Below are 10 crystals that contain hydrogen. Their band gaps were calculated with PBEsol. The program was the unnamed code. Note the difference between the columns. The mean atomic mass follows from the formula, not from the calculations.

| crystal | structure | band gap (eV) | mean atomic mass (u) |
|---|---|---|---|
| CaHBr | P4/nmm | 3.8 | 40 |
| CaAlSiH | P3m1 | 0.2 | 24 |
| BeH2 | Ibam | 4.8 | 4 |
| NH4I | P4/nmm | 3.8 | 24 |
| BaAlGeH | P3m1 | 0.7 | 59 |
| SrHI | P4/nmm | 3.0 | 72 |
| RbSnH3 | cubic perovskite | 0.0 | 41 |
| NH4Br | P-43m | 4.2 | 16 |
| Mg2RuH6 | Fm-3m | 3.0 | 17 |
| KB3H8 | Cmcm | 5.5 | 7 |

- Compare the band gap with the mean atomic mass. Where the band gap is larger, the mean atomic mass tends to be lower.
- The tendency does not hold for SrHI and CaAlSiH. The band gap of SrHI is 3.0 eV, that of CaAlSiH is 0.2 eV. The mean atomic mass of SrHI is 72 u, that of CaAlSiH is 24 u, so it is higher for SrHI.
- KB3H8 has the largest band gap, with 5.5 eV. RbSnH3 has the smallest, with 0.0 eV.